The entries of the following table give the volume per atom, lattice parameter c and density of 7 crystals of space group P-31c that contain oxygen, as computed with PBEsol in VASP.

| crystal | volume per atom (Å³) | c (Å) | density (g/cm³) |
|---|---|---|---|
| Cr3O | 9.93 | 8.9121 | 7.2 |
| Ru3O | 12.12 | 10.4347 | 10.9 |
| Si6O | 13.02 | 8.3873 | 3.4 |
| Mo3O | 13.08 | 9.7399 | 9.6 |
| W3O | 13.45 | 9.4747 | 17.5 |
| Sn6O | 23.14 | 10.7595 | 7.5 |
| Pb6O | 26.45 | 11.6206 | 11.3 |

The lattice parameter c and the volume per atom broadly rise together. Where the lattice parameter c is larger, the volume per atom is usually larger too. The trend does not hold for every pair. For Ru3O the lattice parameter c is 10.4347 Å, larger than the 9.4747 Å of W3O, but the volume per atom of Ru3O is 12.12 Å³, which is smaller than the 13.45 Å³ found for W3O.